The table lists Debye temperature, band gap and longitudinal speed of sound for 8 crystals of space group R3m that contain nitrogen. All values were calculated with PBEsol in VASP.

\begin{tabular}{lrrr}
\hline
crystal & elastic Debye temperature (K) & band gap (eV) & longitudinal speed of sound (km/s) \\
\hline
YInN2 & 323.36 & 0.69 & 5.41 \\
VWN & 423.70 & 0.00 & 6.02 \\
Al4As2PN & 382.88 & 0.00 & 6.22 \\
GeSn2N4 & 562.97 & 0.29 & 6.83 \\
Y2ScInN4 & 583.56 & 0.77 & 7.21 \\
Ge2SnN4 & 633.70 & 1.00 & 7.37 \\
ZrSiGe4N8 & 662.82 & 1.82 & 7.96 \\
TiNb3CN3 & 723.84 & 0.00 & 8.41 \\
\hline
\end{tabular}

Crystals with a higher Debye temperature mostly have a higher longitudinal speed of sound as well. The rule has exceptions. The tendency fails for VWN and Al4As2PN. The Debye temperature is 423.70 K for VWN and 382.88 K for Al4As2PN. The longitudinal speed of sound is 6.02 km/s for VWN and 6.22 km/s for Al4As2PN, so that of VWN is lower.